Table of volume per atom, density, lattice parameter c and maximum atomic spin moment for crystals of space group C2/m that contain oxygen

The table lists the volume per atom, density, lattice parameter c and maximum atomic spin moment of 7 crystals of space group C2/m that contain oxygen. All values were calculated with LDA in VASP.

| crystal | volume per atom (Å³) | density (g/cm³) | c (Å) | max. spin moment of an atom (μB) |
|---|---|---|---|---|
| VIr3O8 | 10.2 | 10.246 | 4.4585 | 0.5 |
| Mn2P2O7 | 11.0 | 3.907 | 4.5073 | 4.5 |
| TaNbV2O8 | 10.6 | 6.603 | 4.6427 | 1.4 |
| Li2MnO3 | 7.8 | 4.154 | 4.9053 | 2.5 |
| NaCrO2 | 9.5 | 4.660 | 5.5165 | 2.6 |
| V2MnCrO8 | 11.1 | 4.216 | 5.9776 | 3.3 |
| CrAuO2 | 11.2 | 10.453 | 6.3912 | 2.5 |

The table shows a trend. Where the density is higher, the maximum atomic spin moment is mostly smaller. Compare NaCrO2 and Li2MnO3. NaCrO2 has the higher density, 4.660 g/cm³ against 4.154 g/cm³. But its maximum atomic spin moment is larger, 2.6 μB against 2.5 μB. Of the crystals listed, 3 contain manganese. On average their maximum atomic spin moment is 3.4 μB. The other crystals average 1.8 μB. The maximum atomic spin moment is largest for Mn2P2O7 and smallest for VIr3O8. The values are 4.5 μB and 0.5 μB.